Results for crystals that contain oxygen: net spin moment per atom and formation energy

This table contains calculated values of net spin moment per atom and formation energy for 10 crystals that contain oxygen. The calculations used PBE+U and were carried out in VASP. Mean atomic mass is listed for reference. It is determined by the formula and not by the calculations. These results do not establish that all listed crystals can be made, and some of them exist only on paper.

| crystal | mean atomic mass (u) | net moment per atom (μB) | formation energy (eV/atom) |
|---|---|---|---|
| Li2EuSiO4 (P3_121) | 32.2 | 0.88 | −3.01 |
| CaMnBO4 (Ccc2) | 24.3 | 0.57 | −2.68 |
| Sr2MgCr2O7 (P-42_1m) | 34.6 | 0.33 | −2.66 |
| NaVGe2O6 (C2/c) | 31.5 | 0.20 | −2.26 |
| Mn2Fe2PbO8 (P2_1/c) | 42.8 | 0.15 | −1.62 |
| CaCo3Sn4O12 (Im-3) | 44.2 | 0.15 | −1.94 |
| TaNbCo2O7 (Ima2) | 45.8 | 0.00 | −2.37 |
| Nb2Fe2Ni2O9 (P-3c1) | 37.3 | 0.00 | −2.16 |
| Sr3CaMn2O8 (P4mm) | 38.6 | 0.00 | −2.71 |
| Cr2Pb4O7 (Cmce) | 80.4 | 0.00 | −1.65 |

Mean atomic mass and net spin moment per atom tend to move in opposite directions in this table. The tendency does not hold for CaCo3Sn4O12 compared with Nb2Fe2Ni2O9. Although the mean atomic mass of CaCo3Sn4O12 is higher (44.2 u against 37.3 u), its net spin moment per atom, 0.15 μB, is larger than the 0.00 μB of Nb2Fe2Ni2O9.